I computed the volume per atom, density and formation energy of 18 crystals that contain silicon at the PBE level with the unnamed plane-wave code, and the table below summarizes the values. The mean atomic mass follows from the formula alone and is not a result of the calculations.

```
crystal,structure,volume per atom (Å³),mean atomic mass (u),density (g/cm³),formation energy (eV/atom)
HfSi2SnO8,Cmmm,10.32,40.1,6.456,-2.395
SiGeSn2O8,Cmmm,10.65,38.8,6.055,-1.759
HfTiSi2,P2_1/m,16.12,70.6,7.276,-0.774
TiTaSiC,R3m,13.61,67.2,8.200,-0.595
Ni3Pt5Si6Ge2,Pm,14.65,91.6,10.377,-0.540
TiTa2NbSi8,C222,14.58,60.6,6.901,-0.503
Co4Si3Ge,P2_1,11.25,49.1,7.241,-0.482
MoSi2,P6_222,13.53,50.7,6.221,-0.468
BaEuSi4,P-3m1,23.12,66.9,4.808,-0.436
Nb3WSi8,Immm,14.51,57.3,6.553,-0.435
HfTi2TaSi4,Pmmm,15.75,70.9,7.481,-0.423
NbCoSi2,Pmmm,13.36,52.0,6.463,-0.284
NiPtIr3Si5,P4mm,13.26,97.1,12.154,-0.269
TaSi7C8,R3m,11.00,29.6,4.467,-0.157
TiSiC2,Cm,11.83,25.0,3.507,-0.140
SiGe4SnN8,P1,11.91,39.2,5.470,-0.025
Si7Ge3,Imm2,21.32,41.4,3.228,0.015
MoSiC2,Ima2,11.77,37.0,5.222,0.313
```

As a rule, though with some exceptions, I find a higher mean atomic mass for crystals whose density is higher. For HfSi2SnO8 and BaEuSi4, the trend is reversed: HfSi2SnO8 has the higher density of the two (6.456 g/cm³ and 4.808 g/cm³), but the mean atomic mass of HfSi2SnO8 (40.1 u) is lower than that of BaEuSi4 (66.9 u).

Although the atoms of BaEuSi4 are heavier on average, it is the less dense of the two because they take up more room: 23.12 Å³ per atom against 10.32 Å³ for HfSi2SnO8. The density ranges from 3.228 g/cm³ for Si7Ge3 to 12.154 g/cm³ for NiPtIr3Si5.